For 11 point defects in crystals that contain platinum, the change in volume per atom and distance to the site's neighbours were calculated with EAM, using LAMMPS 22 Jul 2025, and the results are collected in the following table.

```
crystal      crystal structure                                          defect  change in volume (%)  mean distance to neighbours (Å)
TiPt8                   I4/mmm                                        6.25% Ni                  −1.7                           2.7286
FeCoPt2                   Cmmm                                        12.5% Ni                  −0.1                           2.6253
FeNiPt                    P3m1  25% Co, −1% biaxial strain in the (0001) plane                  −0.1                           2.5917
Fe2Co3Pt3                P-4m2                                        12.5% Cu                   0.0                           2.5826
Fe5CoNi2Pt2               Pmm2                                          10% Cu                   0.0                           2.5766
CoCuPt2                   Pmmm                                        12.5% Pd                   0.2                           2.6362
FeCoNiPt                  Pmmm                                        12.5% Al                   1.4                           2.6127
FeNi2Pt                   Cmmm                                        6.25% Pd                   1.6                           2.5935
CoCuPt                    P3m1                                        11.1% Ag                   1.9                           2.6520
Co3Ni3Pt2                 Pmmm                                        16.7% Pd                   2.9                           2.6017
Fe2Ni3Pt3                 P4mm                                        16.7% Au                   4.1                           2.6135
```

The largest change in volume per atom in the table is found for Fe2Ni3Pt3 with 16.7% Au, at 4.1 %, and the smallest change in volume per atom for TiPt8 with 6.25% Ni, at −1.7 %. If the crystals are sorted by change in volume per atom, the values of distance to the site's neighbours show no recognisable trend. The 6 crystals that contain nickel have a mean change in volume per atom of 1.6 %, whereas the mean for the others is 0.1 %.